The rows hold 11 crystals that contain platinum. Their density of states near the Fermi level and Fermi velocity are calculated values, obtained with LDA in SIESTA. The geometries come from an earlier relaxation with PBEsol. Unlike the other values, mean atomic mass is taken directly from the formula.

| crystal | DOS within 0.2 eV of the Fermi level (states/eV per atom) | mean Fermi velocity (×10⁵ m/s) | mean atomic mass (u) |
|---|---|---|---|
| AlPt (P4/mmm) | 0.341 | 9.11 | 111.0 |
| PdPt (P4/mmm) | 1.809 | 3.39 | 150.8 |
| TiPt (P2_1/m) | 0.887 | 3.48 | 121.5 |
| FePt (P4/mmm) | 0.664 | 5.05 | 125.5 |
| Fe2CoPt (Pmmm) | 1.159 | 2.80 | 91.4 |
| FeCoPt2 (P4/mmm) | 0.834 | 3.70 | 126.2 |
| AlCo2Pt (Pmmm) | 1.209 | 2.28 | 85.0 |
| CuAuPt2 (Heusler) | 0.912 | 3.20 | 162.7 |
| PtIrSi (half-Heusler) | 0.297 | 10.46 | 138.5 |
| PdPtSn2 (P-3m1) | 0.416 | 8.79 | 134.7 |
| CoPt (R-3m) | 1.078 | 3.89 | 127.0 |

- Density of states near the Fermi level and Fermi velocity run in opposite directions, as a rule. A higher density of states near the Fermi level mostly comes with a lower Fermi velocity.
- Exceptions exist. Take PdPt: its density of states near the Fermi level, 1.809 states/eV per atom, is higher than that of Fe2CoPt, 1.159 states/eV per atom. Yet its Fermi velocity, 3.39 ×10⁵ m/s, is higher than that of Fe2CoPt, 2.80 ×10⁵ m/s.
- The density of states near the Fermi level of PdPt is the highest here, at 1.809 states/eV per atom. That of PtIrSi is the lowest, at 0.297 states/eV per atom.